For 13 point defects in crystals that contain oxygen I have put together the outward shift of the neighbours, defect formation energy and gap between filled and empty levels below. None of these numbers are measured. They come from PBEsol calculations run in VASP 6.6.1.

| crystal | crystal structure | defect | mean outward shift of neighbours (Å) | defect formation energy (eV) | gap between filled and empty levels (eV) |
|---|---|---|---|---|---|
| HfGeO4 | Cmmm | Hf-on-Ge antisite, cell of 24 atoms | 0.119 | -5.415 | 2.181 |
| Zr3HfO8 | P-4m2 | Hf-on-Zr antisite (site 1 of 2), cell of 48 atoms | -0.018 | -0.294 | 4.103 |
| SiO2 | C2 | O vacancy (site 3 of 5), cell of 23 atoms | -0.213 | 1.371 | 4.824 |
| Mg2ZnO3 | P-3m1 | Zn-on-Mg antisite, cell of 24 atoms | 0.024 | 2.861 | 2.581 |
| Sc2GaInO6 | P-3m1 | Ga-on-Sc antisite, cell of 30 atoms | -0.085 | 3.590 | 2.088 |
| Ge4PbO9 | C2 | O vacancy (site 2 of 5), cell of 27 atoms | -0.117 | 3.603 | 2.415 |
| Si2GeSnO8 | C2/m | O vacancy (next to 1 Ge, 1 Si and 1 Sn), cell of 35 atoms | -0.049 | 3.992 | 2.740 |
| Al2GaInO6 | R3 | In-on-Al antisite (site 2 of 2), cell of 40 atoms | 0.165 | 4.358 | 3.012 |
| AlGaIn2O6 | R3 | O vacancy (site 2 of 2), cell of 39 atoms | -0.032 | 4.617 | 1.489 |
| Na2SO4 | Cmcm | Na vacancy (4-fold site), cell of 27 atoms | 0.055 | 4.726 | 0.000 |
| Mg3ZnO4 | Pm | O vacancy (site 2 of 4), cell of 31 atoms | -0.051 | 5.446 | 2.243 |
| Ba3HfTi2O9 | Cm | Ba vacancy (site 1 of 3), cell of 29 atoms | 0.024 | 8.780 | 0.000 |
| ZrHf3O8 | Amm2 | Hf vacancy (site 1 of 2), cell of 23 atoms | 0.271 | 17.207 | 0.000 |

The Hf vacancy in ZrHf3O8 has the highest defect formation energy in the table, at 17.207 eV. The lowest defect formation energy belongs to the Hf-on-Ge antisite in HfGeO4, at -5.415 eV. The defect formation energy and the gap between filled and empty levels mostly move in opposite directions here, with a higher defect formation energy usually meaning a smaller gap between filled and empty levels. The tendency does not hold for the In-on-Al antisite in Al2GaInO6 and the Hf-on-Ge antisite in HfGeO4. Although the In-on-Al antisite in Al2GaInO6 has a higher defect formation energy (4.358 eV against -5.415 eV), its gap between filled and empty levels (3.012 eV) is larger than that of the Hf-on-Ge antisite in HfGeO4 (2.181 eV). Among the 3 crystals that contain germanium, the defect formation energy averages 0.727 eV, while the other crystals average 5.266 eV. These are neutral defects, with energies given for exchange of atoms with the pure elements.